We calculated elastic constant C33 and elastic constant C11 for 14 crystals of space group P4mm. The method was PET-MAD-S 1.6, and the program was UPET. The mean atomic mass is not a result of the calculations. It follows from the formula.

| crystal | C33 (GPa) | C11 (GPa) | mean atomic mass (u) |
|---|---|---|---|
| Cs2Mg2SbP | 26.52 | 52.90 | 77.86 |
| Rb2Mg2SbP | 37.04 | 63.19 | 62.05 |
| Na2Mg2SbP | 38.60 | 76.99 | 41.22 |
| K2Mg2SbP | 43.46 | 69.00 | 46.59 |
| Li2PbBiP | 48.71 | 65.88 | 92.21 |
| Na2Ag2TeSe | 55.86 | 63.74 | 78.05 |
| BaPd2SbP | 61.06 | 121.36 | 100.58 |
| Sc2CuAg | 89.31 | 102.42 | 65.33 |
| YNbCu2Si4 | 183.89 | 195.97 | 52.66 |
| LaYPt4Si4 | 200.35 | 208.69 | 112.05 |
| AlPd2Ir2As | 307.93 | 230.97 | 116.53 |
| NbCuPtRu | 331.29 | 263.56 | 113.15 |
| PtRhMo2 | 379.90 | 403.54 | 122.47 |
| Ta2Mo2Si7Ge | 429.82 | 312.50 | 68.59 |

On the whole, the elastic constant C33 follows the elastic constant C11 upward. Na2Mg2SbP and Na2Ag2TeSe go against the tendency. The elastic constant C11 is higher for Na2Mg2SbP, at 76.99 GPa against 63.74 GPa. Its elastic constant C33 is still lower, at 38.60 GPa against 55.86 GPa.